A table of band gaps for crystals of space group Cm

We calculated the band gaps of 11 crystals of space group Cm with PBE0@PBE. The calculations used GPAW. The table gives the results. Before these calculations, all structures had been relaxed with PBE. Mean atomic masses are taken from the formula alone.

| crystal | mean atomic mass (u) | band gap (eV) |
|---|---|---|
| Al2Ga3InAs6 | 69 | 1.486 |
| AlGaInP3 | 51 | 2.895 |
| SiO2 | 20 | 8.061 |
| Ga3AlN4 | 37 | 3.954 |
| AlGaInAs3 | 73 | 1.617 |
| Al2GaInN4 | 37 | 3.578 |
| In2SiGeO7 | 40 | 4.768 |
| YGaIn2N4 | 56 | 1.889 |
| Cd4SeS3 | 78 | 2.488 |
| Al2Ga2InAs4P | 64 | 2.090 |
| AlGaInN3 | 42 | 2.899 |

In most cases, a higher mean atomic mass goes with a smaller band gap. Cd4SeS3 and Al2Ga3InAs6 go against this trend. The mean atomic mass of Cd4SeS3 is higher (78 u against 69 u). Yet its band gap is larger: 2.488 eV against 1.486 eV. For band gap, SiO2 stands at the top with 8.061 eV. Al2Ga3InAs6 stands at the bottom with 1.486 eV. Consider AlGaInN3 2.899 eV, AlGaInP3 2.895 eV, AlGaInAs3 1.617 eV. Here one element is replaced by the next one down its group. Each step lowers the band gap. On average, the band gap is 2.551 eV for the 8 crystals that contain gallium. For the rest, it is 5.106 eV.